### On the density and density of states near the Fermi level of crystals of two elements

For 12 crystals of two elements, density and density of states near the Fermi level were calculated with r2SCAN in the unnamed code and are tabulated below.

| crystal | structure | density (g/cm³) | DOS within 0.2 eV of the Fermi level (states/eV per atom) |
|---|---|---|---|
| AgAu7 | Fm-3m | 17.65 | 0.29 |
| WN | P6_3/mmc | 16.25 | 0.29 |
| InAu | CsCl type | 12.53 | 0.41 |
| Cr5W2 | C2/m | 11.62 | 0.62 |
| AlPd7 | Fm-3m | 10.89 | 1.27 |
| AlMo3 | Cu3Au type | 8.47 | 0.71 |
| InCd | WC type | 7.74 | 0.41 |
| AlCu3 | Fm-3m | 7.47 | 0.26 |
| Al4Ag | I4/mmm | 4.44 | 0.30 |
| TiAl | C2/m | 3.86 | 0.62 |
| CaGe | Cmcm | 3.80 | 0.35 |
| Li2Mg | Cmcm | 1.02 | 0.45 |

With 1.27 states/eV per atom, AlPd7 tops the table in density of states near the Fermi level. At the bottom is AlCu3, with 0.26 states/eV per atom. Here the density and the density of states near the Fermi level are not clearly related.